## Mean nearest-neighbour distance and surface energy of films that contain gallium

The table below lists the mean nearest-neighbour distance and surface energy of 9 films that contain gallium. All values were calculated with PET-MAD-S 1.6 in UPET.

```
crystal           crystal structure    film  mean nearest-neighbour distance (Å)  surface energy (J/m²)
GaInSbAs(11-20)                P3m1   4.3 Å                                2.513                  0.337
Ga3InSb4(11-20)                 R3m   8.9 Å                                2.665                  0.506
AlGaInSb3(11-20)               P3m1   8.9 Å                                2.677                  0.536
AlGaS3(010)                      Cc   9.6 Å                                2.226                  0.561
AlGaSbAs(11-20)                 R3m  10.6 Å                                2.493                  0.650
GaBP2(11-20)                   P3m1   7.1 Å                                2.031                  0.693
Ga3Pt2(0001)                  P-3m1   5.2 Å                                2.566                  1.153
GaAlN2(110)                  P4/mmm   6.2 Å                                2.032                  1.291
GaN(10-10)                 wurtzite  11.2 Å                                1.891                  1.848
```

Crystals with a higher surface energy tend to have a smaller mean nearest-neighbour distance. The tendency does not hold for Ga3Pt2(0001) and AlGaS3(010). Of the two, Ga3Pt2(0001) has the higher surface energy, at 1.153 J/m² compared with 0.561 J/m². Its mean nearest-neighbour distance, however, is larger: 2.566 Å compared with 2.226 Å.

AlGaInSb3(11-20) and GaInSbAs(11-20) likewise do not follow the tendency. With 0.536 J/m², AlGaInSb3(11-20) has a higher surface energy than GaInSbAs(11-20), which reaches 0.337 J/m². The mean nearest-neighbour distance of AlGaInSb3(11-20) is nonetheless larger, at 2.677 Å against 2.513 Å. The mean nearest-neighbour distance ranges from 1.891 Å for GaN(10-10) to 2.677 Å for AlGaInSb3(11-20).